### Mean nearest-neighbour distance and surface energy for a set of films that contain oxygen

This table contains the mean nearest-neighbour distance and surface energy of 17 films that contain oxygen. All values were obtained from calculations with SevenNet-0 in SevenNet.

| crystal | crystal structure | film | mean nearest-neighbour distance (Å) | surface energy (J/m²) |
|---|---|---|---|---|
| Bi2SeO6(110) | Ccce | 5.3 Å | 1.8975 | 0.175 |
| SrO(001) | rock salt | 10.4 Å | 2.5052 | 0.454 |
| ZnCdO2(11-20) | P3m1 | 16.8 Å | 2.0286 | 0.534 |
| CaO(001) | rock salt | 14.3 Å | 2.3756 | 0.603 |
| BaTaSbO6(11-20) | P312 | 5.4 Å | 1.9940 | 0.719 |
| Ba2IrO4(100) | I4/mmm | 6.0 Å | 2.2254 | 0.757 |
| ZrSiO4(001) | I4_1/a | 10.6 Å | 1.7465 | 0.824 |
| HfTiO4(100) | P-42_1m | 4.8 Å | 1.8708 | 0.845 |
| SiGeO4(010) | P2_1/c | 6.5 Å | 1.7766 | 0.847 |
| LiTaO3(11-20) | R3c | 5.1 Å | 1.8816 | 0.941 |
| NiWO4(001) | P2/c | 5.0 Å | 1.8351 | 0.995 |
| Ba2YNbO6(110) | Fm-3m | 9.0 Å | 2.1829 | 1.133 |
| MgSiO3(110) | Cmcm | 10.3 Å | 1.8186 | 1.195 |
| MoO2(100) | P4_2/mnm | 11.7 Å | 2.0004 | 1.211 |
| LuYO3(11-20) | P3m1 | 5.4 Å | 2.1453 | 1.498 |
| Ti2O(11-20) | CdI2 type | 4.4 Å | 2.0181 | 1.556 |
| MgO(110) | rock salt | 10.4 Å | 2.0676 | 2.174 |

Of the crystals in the table, MgO(110) has the highest surface energy (2.174 J/m²) and Bi2SeO6(110) the lowest (0.175 J/m²). The mean nearest-neighbour distance does not appear to follow the surface energy in any consistent way across this set of crystals.